Using UPET with PET-OMat-S+D3(BJ), we calculated the Young's modulus and formation energy of 11 crystals of space group P-6m2. The table summarizes the values.

| crystal | Young's modulus (GPa) | formation energy (eV/atom) |
|---|---|---|
| Sr3Se2S | 68 | -2.117 |
| Ca3Se2S | 83 | -2.104 |
| Sc5GaN6 | 184 | -1.677 |
| Ga4SeS3 | 56 | -0.673 |
| Mo2TeSe3 | 81 | -0.564 |
| In4Se3S | 37 | -0.513 |
| W2TeSe3 | 89 | -0.417 |
| InTe | 33 | -0.286 |
| AlInTe2 | 37 | -0.274 |
| WMoTe4 | 84 | -0.181 |
| W2Te3Se | 83 | -0.179 |

Of the crystals in the table, W2Te3Se has the highest formation energy, at -0.179 eV/atom, and Sr3Se2S has the lowest, at -2.117 eV/atom. The formation energy does not follow the Young's modulus in any clear way across this set. Although Ca3Se2S and WMoTe4 share almost the same Young's modulus (83 GPa against 84 GPa), the formation energy of Ca3Se2S is -2.104 eV/atom and that of WMoTe4 is -0.181 eV/atom. The mean formation energy is -0.317 eV/atom for the 6 crystals that contain tellurium, and -1.417 eV/atom for all the others.